**Crystals that contain nickel: formation energy and volume per atom**

This table covers 14 crystals that contain nickel. Their formation energy and volume per atom were calculated in VASP at the PBE level. The mean atomic mass is not a calculated result but follows from the formula.

```
crystal,mean atomic mass (u),formation energy (eV/atom),volume per atom (Å³)
Al2Ni3Cu3 (R-3m),52.59,-0.29,11.93
Y4Ni9Ge5 (R-3m),69.28,-0.56,15.32
TaNiSi4 (R-3m),58.66,-0.20,15.03
Nd5In11Ni6 (Cmmm),106.20,-0.42,21.65
Ta3Ni2Ir (Pmma),142.08,-0.31,15.04
Ni3Sn2Bi2 (Cm),118.78,-0.09,19.98
Ho3Ni4Bi8 (Pbam),160.09,-0.33,24.23
FeNi3 (R-3m),57.98,-0.01,11.10
Cr2NiP (I-4),48.41,-0.38,11.30
NiAs (Cmc2_1),66.81,-0.29,14.53
Hf2VNi7 (P-1),81.88,-0.39,12.81
Dy2TmNi4Si4 (Immm),76.46,-0.78,15.86
VNiSn (Cmcm),76.11,-0.12,15.33
ErAl3Ni2 (P6/mmm),60.93,-0.66,15.71
```

Of all entries, Ho3Ni4Bi8 has the largest volume per atom, at 24.23 Å³, and FeNi3 the smallest, at 11.10 Å³. Broadly, a higher mean atomic mass goes with a larger volume per atom in this set. Hf2VNi7 runs against this trend: its mean atomic mass is higher than that of ErAl3Ni2 (81.88 u against 60.93 u), yet its volume per atom, at 12.81 Å³, is smaller than the 15.71 Å³ of ErAl3Ni2. Likewise, the volume per atom of Ta3Ni2Ir is smaller than that of Dy2TmNi4Si4 (15.04 Å³ against 15.86 Å³), even though Ta3Ni2Ir has the higher mean atomic mass, 142.08 u compared with 76.46 u.